Computed band gap, formation energy, lattice parameter b and lattice parameter c for a set of crystals of space group Cm that contain nitrogen

The table below lists the band gap, formation energy, lattice parameter b and lattice parameter c of 6 crystals of space group Cm that contain nitrogen, calculated with PBE+D3 in CP2K 2026.2.

| crystal | band gap (eV) | formation energy (eV/atom) | b (Å) | c (Å) |
|---|---|---|---|---|
| Ga4In2AsN5 | 0.00 | −0.19 | 3.4251 | 5.6928 |
| Al2GaN3 | 3.34 | −1.20 | 3.1442 | 7.4493 |
| Al4GaInN6 | 2.39 | −1.06 | 3.1913 | 7.5875 |
| Ga4In2As5N | 0.00 | −0.19 | 3.9906 | 6.5237 |
| Ga4In2As3N3 | 0.00 | −0.14 | 3.7025 | 6.0812 |
| Al2InN3 | 1.89 | −0.95 | 3.2407 | 7.6982 |

There is a broad tendency for a larger band gap to go with a lower formation energy. Averaged over the 3 crystals that contain aluminium, the formation energy is −1.07 eV/atom. The remaining crystals average −0.17 eV/atom. The highest formation energy in the table belongs to Ga4In2As3N3, at −0.14 eV/atom, and the lowest to Al2GaN3, at −1.20 eV/atom.